**Density, volume per atom and minimum direct gap of crystals of three elements**

For 12 crystals of three elements, the density, volume per atom and minimum direct gap were calculated with PBEsol using VASP 6.6.1. The results are given in the table. Mean atomic masses were computed from the formula of each crystal and are not results of the calculations.

| crystal | density (g/cm³) | mean atomic mass (u) | volume per atom (Å³) | minimum direct gap (eV) |
|---|---|---|---|---|
| Pb3Te2S (I4/mmm) | 8.12 | 151 | 31.0 | 0.184 |
| Al3GaSb4 (R3m) | 4.54 | 80 | 29.2 | 0.556 |
| Zr3TiSe8 (P-43m) | 5.81 | 79 | 22.7 | 0.274 |
| LuIn3C3 (P6_3/mmc) | 8.40 | 79 | 15.7 | 0.291 |
| MgZn5Se6 (Pmm2) | 4.96 | 69 | 23.0 | 1.389 |
| Si3Ge5Sn2 (C2) | 4.78 | 68 | 23.8 | 0.635 |
| ScAlAs2 (P-4m2) | 3.63 | 55 | 25.3 | 1.207 |
| MgTa2O6 (P4_2/mnm) | 7.80 | 54 | 11.4 | 2.925 |
| Y3AlN4 (Cm) | 4.71 | 44 | 15.4 | 1.739 |
| NaIO4 (I4_1/a) | 4.25 | 36 | 13.9 | 1.850 |
| Sc3AlO6 (Pm) | 3.74 | 26 | 11.5 | 2.582 |
| Si4GeC5 (Cm) | 3.76 | 25 | 10.8 | 1.914 |

The mean atomic mass tends to increase with the volume per atom: crystals whose volume per atom is larger mostly have a higher mean atomic mass. An exception is ScAlAs2: its volume per atom is larger than that of LuIn3C3 (25.3 Å³ against 15.7 Å³), yet its mean atomic mass is lower (55 u against 79 u). The largest volume per atom in the table is found for Pb3Te2S, with 31.0 Å³. The smallest volume per atom is that of Si4GeC5, with 10.8 Å³. Averaged over the 3 crystals that contain oxygen, the volume per atom is 12.3 Å³, while the other crystals give a mean of 21.9 Å³.